**Maximum atomic spin moment and substitution energy of point defects in crystals that contain phosphorus**

What the table holds is the maximum atomic spin moment and substitution energy of 13 point defects in crystals that contain phosphorus, and every value comes from a PBE calculation run in VASP 6.6.1.

\begin{tabular}{lrrrr}
\hline
crystal & crystal structure & defect & max. spin moment of an atom (μB) & substitution energy (eV) \\
\hline
Fe4AsP & P4mm & Ge-doped, cell of 24 atoms & 2.24 & 0.2 \\
CsMn2P2 & I4/mmm & As-doped, cell of 25 atoms & 1.90 & 0.5 \\
La2PN & R-3m & Pr-doped, cell of 28 atoms & 1.55 & -0.2 \\
Cs2TiPS & Pmmm & Se-doped, cell of 25 atoms & 1.11 & -0.8 \\
GaBP2 & P-4m2 & Fe-doped, cell of 32 atoms & 1.01 & 0.4 \\
Li2Fe2AsP & P4mm & O-doped, cell of 24 atoms & 1.00 & 0.1 \\
Ca3PCl3 & Pm-3m & C-doped, cell of 28 atoms & 0.28 & 4.8 \\
Al2P3H3O9 & P6\_3/m & Cl-doped, cell of 34 atoms & 0.28 & 4.6 \\
Mg3P2 & Ia-3 & Ge-doped, cell of 40 atoms & 0.23 & 2.5 \\
B6PN5 & Cm & O-doped, cell of 36 atoms & 0.18 & 1.9 \\
ScPO4 & I-4 & Pb-doped, cell of 24 atoms & 0.18 & 7.6 \\
GaP & zinc blende & Pb-doped, cell of 32 atoms & 0.10 & 2.3 \\
Li3PO4 & Pmn2\_1 & Mg-doped, cell of 32 atoms & 0.09 & 2.8 \\
\hline
\end{tabular}

Nothing in the table has a maximum atomic spin moment above that of Ge-doped Fe4AsP, 2.24 μB, or below that of Mg-doped Li3PO4, 0.09 μB. Broadly, crystals with a larger maximum atomic spin moment have a lower substitution energy, though not every pair follows this. One exception is C-doped Ca3PCl3 against Pb-doped GaP: C-doped Ca3PCl3 has the larger maximum atomic spin moment (0.28 μB against 0.10 μB), yet its substitution energy is higher, 4.8 eV against 2.3 eV. Look also at Ge-doped Fe4AsP and Se-doped Cs2TiPS. With 2.24 μB against 1.11 μB, Ge-doped Fe4AsP has the larger maximum atomic spin moment, but its substitution energy of 0.2 eV is higher than the -0.8 eV of Se-doped Cs2TiPS, so this pair breaks the tendency as well. If we take just the 3 crystals that contain oxygen, their maximum atomic spin moment averages 0.18 μB, against 0.96 μB for the other crystals. The defects are neutral, and their energies are for atoms exchanged with the pure elements.